**Crystals of two elements: transverse speed of sound and mean nearest-neighbour distance**

The table lists transverse speed of sound and mean nearest-neighbour distance for 8 crystals of two elements. All values were calculated with PET-OMat-S in UPET.

| crystal | structure | transverse speed of sound (km/s) | mean nearest-neighbour distance (Å) |
|---|---|---|---|
| WN2 | P-6m2 | 4.2 | 1.6491 |
| Ta3Si5 | Pmmm | 3.2 | 2.5732 |
| Co6Ir | R-3 | 2.9 | 2.4912 |
| WMo3 | P2/m | 3.1 | 2.7396 |
| Si9Ge | R3m | 4.8 | 2.3697 |
| ErZn | CsCl type | 1.9 | 3.0619 |
| Li3Sb | P4/mmm | 2.4 | 2.9588 |
| V3S2 | R32 | 3.1 | 2.3100 |

Mean nearest-neighbour distance and transverse speed of sound tend to move in opposite directions. Where the mean nearest-neighbour distance is larger, the transverse speed of sound is usually lower. Compare Ta3Si5 with V3S2. Ta3Si5 has the larger mean nearest-neighbour distance: 2.5732 Å against 2.3100 Å. Its transverse speed of sound is higher, though: 3.2 km/s against 3.1 km/s. The largest mean nearest-neighbour distance in the table belongs to ErZn. The smallest belongs to WN2.